The minimum direct gaps of 9 crystals of four elements appear in the table that follows. They come from calculations with B3LYP, carried out in VASP. It should be borne in mind that the atomic positions and cell shapes come from a prior relaxation with PBEsol. The mean atomic mass is simply worked out from the formula, and so stands apart from the calculated values.

```
crystal,structure,mean atomic mass (u),minimum direct gap (eV)
TiGe2SnO6,P4mm,40.78,4.14
Cd2HgTe2Se,I-4m2,126.60,1.04
BaZrPb2Se7,Imma,108.70,0.84
ZnAlInO4,R3m,38.74,3.97
Ba2ZrTiO6,P4mm,50.97,4.30
Ti2SnPbO6,P4/mmm,51.76,2.69
Si4GeSnO12,C2,27.54,5.96
BaTi2PbO6,Amm2,53.63,3.36
Hf2TiSnO8,Immm,54.30,3.81
```

Of all the crystals listed, Si4GeSnO12 has the largest minimum direct gap (5.96 eV) and BaZrPb2Se7 the smallest (0.84 eV). As a general tendency, where the minimum direct gap is larger, the mean atomic mass is lower.

Compare Ba2ZrTiO6 with ZnAlInO4. The minimum direct gap of Ba2ZrTiO6 is larger (4.30 eV against 3.97 eV), while its mean atomic mass is higher (50.97 u against 38.74 u). Likewise, Hf2TiSnO8 has a larger minimum direct gap than Ti2SnPbO6 (3.81 eV and 2.69 eV respectively), while its mean atomic mass is higher (54.30 u and 51.76 u). The 3 crystals that contain lead have a mean minimum direct gap of 2.30 eV, while the others average 3.87 eV.